# Values of mean nearest-neighbour distance and density calculated for crystals of space group I4/mmm that contain antimony

For 9 crystals of space group I4/mmm that contain antimony, the mean nearest-neighbour distance and density given below were calculated with PET-OMat-S in UPET. The column of mean atomic mass is fixed by the composition and does not depend on the calculations.

```json
[
  {"crystal": "BSb", "mean nearest-neighbour distance (Å)": 2.4985, "mean atomic mass (u)": 66.3, "density (g/cm³)": 7.1},
  {"crystal": "Ti2Sb", "mean nearest-neighbour distance (Å)": 2.7950, "mean atomic mass (u)": 72.5, "density (g/cm³)": 6.3},
  {"crystal": "Sr4Sb2O", "mean nearest-neighbour distance (Å)": 2.8716, "mean atomic mass (u)": 87.1, "density (g/cm³)": 4.6},
  {"crystal": "Nd2SbO2", "mean nearest-neighbour distance (Å)": 2.5881, "mean atomic mass (u)": 88.4, "density (g/cm³)": 6.6},
  {"crystal": "Ba8Sb4H2O", "mean nearest-neighbour distance (Å)": 2.9605, "mean atomic mass (u)": 106.9, "density (g/cm³)": 5.0},
  {"crystal": "EuMnSb2", "mean nearest-neighbour distance (Å)": 2.9958, "mean atomic mass (u)": 112.6, "density (g/cm³)": 7.1},
  {"crystal": "BaCdSb2", "mean nearest-neighbour distance (Å)": 3.1987, "mean atomic mass (u)": 123.3, "density (g/cm³)": 6.2},
  {"crystal": "TmZrSb", "mean nearest-neighbour distance (Å)": 3.0575, "mean atomic mass (u)": 127.3, "density (g/cm³)": 8.5},
  {"crystal": "La2Sb", "mean nearest-neighbour distance (Å)": 3.3188, "mean atomic mass (u)": 133.2, "density (g/cm³)": 6.7}
]
```

Ordered by mean atomic mass, the crystals fall roughly into the same order of mean nearest-neighbour distance. Nd2SbO2 is an exception: its mean atomic mass is higher than that of Ti2Sb (88.4 u against 72.5 u), yet its mean nearest-neighbour distance is smaller (2.5881 Å against 2.7950 Å).